# Poisson's ratio, longitudinal speed of sound and mean nearest-neighbour distance of crystals of three elements

The Poisson's ratio, longitudinal speed of sound and mean nearest-neighbour distance of 10 crystals of three elements were calculated with PET-OMat-S. The program was UPET 0.3.1. The results are in the table.

```
crystal            Poisson's ratio  longitudinal speed of sound (km/s)  mean nearest-neighbour distance (Å)
MgAlMo4 (C2/m)              0.3130                                 5.5                                2.680
Ta3SiGe5 (C2)               0.2432                                 5.2                                2.647
MgHfAs2 (I-42d)             0.3772                                 3.7                                2.612
Al2Cu3Ag (P3m1)             0.4191                                 4.4                                2.602
Fe4Ni3Pt (P4/mmm)           0.2794                                 5.2                                2.528
Pd3PtGe4 (Cmc2_1)           0.3407                                 4.3                                2.514
Mg7SeS6 (Imm2)              0.3425                                 5.9                                2.474
AlGa4P5 (I-4)               0.2338                                 6.2                                2.382
RbNbN2 (R-3m)               0.2325                                 6.2                                2.345
ZnSiN2 (R3m)                0.2625                                 7.8                                1.792
```

MgAlMo4 has the largest mean nearest-neighbour distance in the table, 2.680 Å. The smallest mean nearest-neighbour distance belongs to ZnSiN2, with 1.792 Å. Crystals with a larger mean nearest-neighbour distance mostly have a lower longitudinal speed of sound. The trend fails for MgAlMo4 and Pd3PtGe4. Their mean nearest-neighbour distance values are 2.680 Å and 2.514 Å. Their longitudinal speed of sound values are 5.5 km/s and 4.3 km/s. The longitudinal speed of sound of MgAlMo4 is higher, although its mean nearest-neighbour distance is larger.